**Values of elastic constant C44, band gap, volume per atom and transverse speed of sound in crystals that contain tin**

This entry gives the calculated elastic constant C44, band gap, volume per atom and transverse speed of sound for 6 crystals that contain tin, obtained with r2SCAN in the unnamed code.

```
crystal  structure  C44 (GPa)  band gap (eV)  volume per atom (Å³)  transverse speed of sound (km/s)
Th5Sn3    P6_3/mcm      32.77          0.000                  31.3                             1.943
Si2GeSn       P31m      39.88          0.463                  24.1                             3.445
SnPb2S3      P-3m1      47.89          0.293                  26.0                             2.209
Si13Sn          R3      58.18          0.772                  21.0                             4.838
SnN3          R-3m      59.25          0.000                  10.9                             3.002
CuPdSn2      P-3m1      61.58          0.000                  19.3                             2.000
```

The table places Si13Sn at the top in transverse speed of sound with 4.838 km/s and Th5Sn3 at the bottom with 1.943 km/s. The transverse speed of sound and the band gap mostly rise together: a higher transverse speed of sound usually comes with a larger band gap. One exception involves SnN3 and SnPb2S3. The transverse speed of sound of SnN3 (3.002 km/s) exceeds that of SnPb2S3 (2.209 km/s), while its band gap (0.000 eV) is smaller than that of SnPb2S3 (0.293 eV).